Formation energy, elastic constant C33 and elastic constant C44 of crystals of space group P-3m1: calculated values

In the table, calculated values of the formation energy, elastic constant C33 and elastic constant C44 are given for 11 crystals of space group P-3m1. The calculations were performed with UPET at the PET-OMAD-S level.

| crystal | formation energy (eV/atom) | C33 (GPa) | C44 (GPa) |
|---|---|---|---|
| HfTaN2 | -1.319 | 582.8 | 151.84 |
| Ti2TaC2N | -1.247 | 461.7 | 199.38 |
| Ti3CN2 | -1.657 | 457.2 | 198.99 |
| TaNb2P3 | -0.625 | 219.1 | 90.60 |
| Al2InPt | -0.427 | 187.1 | 16.31 |
| Al2CuAg | 0.014 | 165.9 | 38.82 |
| ZrCu2N2 | -0.520 | 158.0 | 85.92 |
| Li13Ge5 | -0.377 | 108.3 | 20.56 |
| Y3Si2Cl | -1.034 | 96.6 | 44.74 |
| SrSi2Sn2 | -0.160 | 65.7 | 37.69 |
| SrCd2Sb2 | -0.507 | 59.3 | 9.57 |

The highest formation energy in the table is found for Al2CuAg (0.014 eV/atom), and the lowest for Ti3CN2 (-1.657 eV/atom). Crystals with a higher elastic constant C44 tend to have a lower formation energy. Al2CuAg goes against this: its elastic constant C44 is higher than that of SrCd2Sb2 (38.82 GPa against 9.57 GPa), yet its formation energy is higher (0.014 eV/atom against -0.507 eV/atom).